The table below collects the volume per atom and lattice parameter c of 13 crystals of space group P31m that contain nitrogen, all of them calculated with LAK in VASP.

| crystal | volume per atom (Å³) | c (Å) |
|---|---|---|
| In6AsN5 | 17.96 | 6.0032 |
| AlGa2B3N6 | 8.66 | 4.7649 |
| Al2GaB3N6 | 8.48 | 4.7136 |
| ScAl2Ga3N6 | 11.75 | 5.1426 |
| Sc6AsN5 | 16.37 | 5.5076 |
| Al3Ga2InN6 | 11.77 | 5.2285 |
| Al2Ga3InN6 | 11.92 | 5.2333 |
| ScAl2In3N6 | 13.90 | 5.4937 |
| Y3Al2InN6 | 15.31 | 5.5521 |
| Al6P5N | 18.59 | 6.1275 |
| Al6AsN5 | 12.02 | 5.2039 |
| Ga3B2SbAs3N3 | 15.53 | 5.6621 |
| ScAl2B3N6 | 9.01 | 4.6981 |

Comparing the volume per atom with the lattice parameter c, one finds that the two mostly rise together, a larger volume per atom going with a larger lattice parameter c in most of the table. The tendency does not hold everywhere. Compared with Y3Al2InN6, Sc6AsN5 has the larger volume per atom (16.37 Å³ against 15.31 Å³) but a lattice parameter c that is smaller, 5.5076 Å against 5.5521 Å. The largest lattice parameter c in the table belongs to Al6P5N and the smallest to ScAl2B3N6, the two values being 6.1275 Å and 4.6981 Å.